**Calculated maximum gap near the Fermi level and change in volume per atom across point defects in crystals that contain arsenic**

The values of maximum gap near the Fermi level and change in volume per atom in the table come from PBEsol calculations in GPAW on 18 point defects in crystals that contain arsenic.

| crystal | crystal structure | defect | max. gap near the Fermi level (eV) | change in volume (%) |
|---|---|---|---|---|
| AlGa4As5 | R3m | Sn-doped, cell of 30 atoms | 0.34 | 2.465 |
| GaAlAs2 | I-4m2 | Te-doped, cell of 32 atoms | 0.71 | 1.795 |
| GaAs | I-4m2 | Te-doped, −3% biaxial strain in the (001) plane, cell of 32 atoms | 0.37 | 1.726 |
| Al2GaAs3 | P3m1 | Hg-doped, cell of 24 atoms | 0.75 | 1.423 |
| AlGa2As3 | Imm2 | Bi-doped, −1% biaxial strain in the (001) plane, cell of 30 atoms | 0.71 | 1.345 |
| Al2AsP | R3m | Ge-doped, −1.2% biaxial strain in the (0001) plane, cell of 28 atoms | 1.04 | 0.396 |
| Al3As2P | P3m1 | Ge-doped, cell of 24 atoms | 0.73 | 0.160 |
| Al4GaAs5 | Imm2 | Si-doped, cell of 30 atoms | 1.10 | 0.064 |
| Al3Ga2InAs6 | Pm | Si-doped, cell of 24 atoms | 0.37 | 0.037 |
| Al3SbAs2 | Imm2 | Sn-doped, cell of 30 atoms | 0.45 | 0.015 |
| Ga3AlAs4 | Pmm2 | 16.7% Si | 0.60 | -0.003 |
| AlAs | I-4m2 | Se-doped, −1% biaxial strain in the (001) plane, cell of 54 atoms | 1.26 | -0.038 |
| Al3Ga2As5 | R3m | Zn-doped, cell of 30 atoms | 0.84 | -0.355 |
| AlBAs2 | P-4m2 | 8.33% Si | 0.23 | -0.518 |
| Al4AsP3 | Pm | 25% Zn | 1.34 | -1.215 |
| Al2Ga2SbAs3 | P-4m2 | Si-doped, cell of 32 atoms | 0.63 | -1.559 |
| SrInAs | P3m1 | 16.7% Na | 0.25 | -1.735 |
| Al2SbAs | R3m | 25% Si | 0.39 | -3.365 |

Across the table, the maximum gap near the Fermi level gives no clear guide to the change in volume per atom. Splitting the table, we find a mean maximum gap near the Fermi level of 1.04 eV for the 3 crystals that contain phosphorus and of 0.60 eV for all others. Al4AsP3 with 25% Zn shows the largest maximum gap near the Fermi level in the table (1.34 eV), while AlBAs2 with 8.33% Si shows the smallest (0.23 eV).